Mean nearest-neighbour distance and band gap for a set of crystals of space group Cm

For 11 crystals of space group Cm, the table gives the mean nearest-neighbour distance and band gap. These are calculated values, obtained with LAK in VASP 6.6.1. The mean atomic mass is not a calculated result. It follows directly from the chemical formula.

| crystal | mean nearest-neighbour distance (Å) | band gap (eV) | mean atomic mass (u) |
|---|---|---|---|
| MgGeO3 | 1.84 | 0.85 | 29 |
| InP2N3 | 1.75 | 1.16 | 36 |
| Lu2NbAlO7 | 1.89 | 4.28 | 53 |
| Al4GaAs5 | 2.48 | 1.97 | 55 |
| Si3Ge5 | 2.43 | 0.68 | 56 |
| AlGaIn4P6 | 2.49 | 1.73 | 62 |
| NbWSi3Ge | 2.65 | 0.00 | 72 |
| W2MoSi5Ge | 2.60 | 0.00 | 75 |
| HfW2MoSi5 | 2.60 | 0.00 | 87 |
| AlGa3Sb4 | 2.71 | 0.37 | 90 |
| Ir3Te5Se | 2.64 | 0.00 | 144 |

A mean band gap of 2.09 eV is found for the 4 crystals that contain aluminium, against 0.38 eV for the remaining ones. By and large, the band gap and the mean atomic mass move in opposite directions here: where the band gap is larger, the mean atomic mass is usually lower. Compare Al4GaAs5 with MgGeO3. The band gap is 1.97 eV for Al4GaAs5 and 0.85 eV for MgGeO3, so Al4GaAs5 has the larger band gap. Even so, its mean atomic mass is higher: 55 u against 29 u.